Calculated formation energy, elastic constant C11, bulk modulus and shear modulus of crystals of space group P3m1

Each row gives the formation energy, elastic constant C11, bulk modulus and shear modulus of one of 7 crystals of space group P3m1, as calculated with PBE+D3(BJ) in GPAW.

| crystal | formation energy (eV/atom) | C11 (GPa) | bulk modulus (GPa) | shear modulus (GPa) |
|---|---|---|---|---|
| GaIn3Te4 | −0.2724 | 54.8 | 25.0 | 14.98 |
| MgCdPI | −0.4938 | 69.7 | 27.1 | 7.02 |
| Ga3InSe2S2 | −0.6049 | 90.5 | 31.9 | 18.77 |
| HfAsI | −0.8265 | 91.8 | 32.2 | 23.67 |
| Al2SeS | −0.7788 | 101.6 | 32.5 | 19.78 |
| TiSn2SeS5 | −0.7763 | 129.3 | 38.7 | 24.97 |
| ZrHfSeS3 | −1.6054 | 135.6 | 39.4 | 27.91 |

Formation energy ranges from −1.6054 eV/atom for ZrHfSeS3 to −0.2724 eV/atom for GaIn3Te4. On the whole, as formation energy rises, bulk modulus falls, with some departures. An exception: TiSn2SeS5, with formation energy −0.7763 eV/atom, has a bulk modulus of 38.7 GPa, while HfAsI, with formation energy −0.8265 eV/atom, has 32.2 GPa. So TiSn2SeS5 has the higher formation energy, but its bulk modulus is higher. The mean formation energy is −0.9414 eV/atom among the 4 crystals that contain sulfur and −0.5309 eV/atom among the rest.